## Crystals of four elements: Poisson's ratio and minimum optical phonon frequency

For 11 crystals of four elements, the table gives the Poisson's ratio and minimum optical phonon frequency that UPET yields at the PET-OMAD-S level.

```
crystal       structure  Poisson's ratio  min. optical phonon at Γ (cm⁻¹)
Ti2WMoSi4          Pmm2           0.3378                            124.0
Y2Sc2AlN5        I4/mmm           0.1933                           -225.7
HfTiVN3           P-3m1           0.2761                             89.8
NbRuCN            P-6m2           0.4069                           -120.4
NaTl2RhF6         Fm-3m           0.3297                             24.2
Ge3Sn2Te2Se3        R3m           0.2864                             37.1
TaNb2CN2          P-6m2           0.2511                            122.4
Si3Ge2SnC2         Cmm2           0.2993                             63.8
Ga3InSb3As          R3m           0.2773                             46.5
MgZnCdTe3        P6_3mc           0.3371                             18.4
K5PS4Cl2           Amm2           0.2628                             44.7
```

Across the table, the Poisson's ratio gives no clear guide to the minimum optical phonon frequency. The Poisson's ratio ranges from 0.1933 for Y2Sc2AlN5 to 0.4069 for NbRuCN.

In the table of phonon frequencies, a negative value represents an imaginary frequency. A structure with such a frequency is not stable in this form.